The band gaps of crystals that contain nitrogen

The table lists the band gaps of 7 crystals that contain nitrogen, calculated with HSE06@PBE in GPAW. The geometry of each crystal was taken from a previous relaxation with PBEsol. The mean atomic mass is not a result of the calculations. It follows directly from the chemical formula.

\begin{tabular}{lrrr}
\hline
crystal & structure & mean atomic mass (u) & band gap (eV) \\
\hline
Ga3InN4 & Cm & 47.50 & 2.2 \\
Sr3AlN3 & P6\_3/m & 47.41 & 1.5 \\
Hf3N4 & Fd-3m & 84.50 & 2.0 \\
ZnSnN2 & Pna2\_1 & 53.03 & 1.3 \\
KNaZrN2 & P-4m2 & 36.27 & 2.5 \\
AlGa2B3N6 & P31m & 23.57 & 5.1 \\
MgGa2SnN4 & Pm & 42.31 & 2.2 \\
\hline
\end{tabular}

Of the crystals in the table, AlGa2B3N6 has the largest band gap (5.1 eV) and ZnSnN2 has the smallest band gap (1.3 eV). There is a general trend in the table. When the band gap is larger, the mean atomic mass is in most cases lower. Compare Ga3InN4 with Sr3AlN3: the band gap is larger for Ga3InN4 (2.2 eV) than for Sr3AlN3 (1.5 eV), while the mean atomic mass of Ga3InN4 (47.50 u) is higher than that of Sr3AlN3 (47.41 u). This is an exception to the tendency. The 3 crystals that contain gallium have a mean band gap of 3.2 eV. For the others, the mean is 1.8 eV.